**Density and lattice parameter a computed for crystals with the antifluorite structure**

The table lists the density and lattice parameter a of 11 crystals with the antifluorite structure, calculated with LDA in GPAW.

```
crystal,density (g/cm³),a (Å)
Rh2Bi,12.239,6.08
Rh2Sb,10.459,5.93
Ag2Se,8.157,6.21
Ti2Co,5.671,5.66
Al2Ru,5.358,5.77
Al2Pd,5.340,5.84
Ca2Pb,4.676,7.42
Sr2Si,3.249,7.46
Na2Te,3.198,7.12
Mg2C,2.619,5.36
Li2O,2.093,4.56
```

The lattice parameter a ranges from 4.56 Å for Li2O to 7.46 Å for Sr2Si. In this table the density and the lattice parameter a show no clear relation.